## Comparison of transverse speed of sound and elastic constant C12 across crystals with the rock-salt structure

Listed below are the transverse speed of sound and elastic constant C12 of 9 crystals with the rock-salt structure. None of the values is taken from experiment: each was calculated with optB88-vdW, with CP2K used for the runs.

```
crystal,transverse speed of sound (km/s),C12 (GPa)
LaS,2.6,24.7
CdSe,2.1,37.5
TaSi,2.7,45.0
TiB,4.4,56.8
HfB,2.9,59.6
InN,3.4,106.5
TiC,6.1,122.1
TiN,5.9,129.6
VC,6.0,137.2
```

At one end of the range lies VC, whose elastic constant C12 of 137.2 GPa is the highest in the table. At the other end lies LaS, with 24.7 GPa. As a rule, though not without exceptions, the elastic constant C12 is higher for those crystals whose transverse speed of sound is higher. If LaS is compared with CdSe, the tendency is seen to be reversed. The transverse speed of sound of LaS (2.6 km/s) is higher than that of CdSe (2.1 km/s), whereas its elastic constant C12 (24.7 GPa) is lower than that of CdSe (37.5 GPa).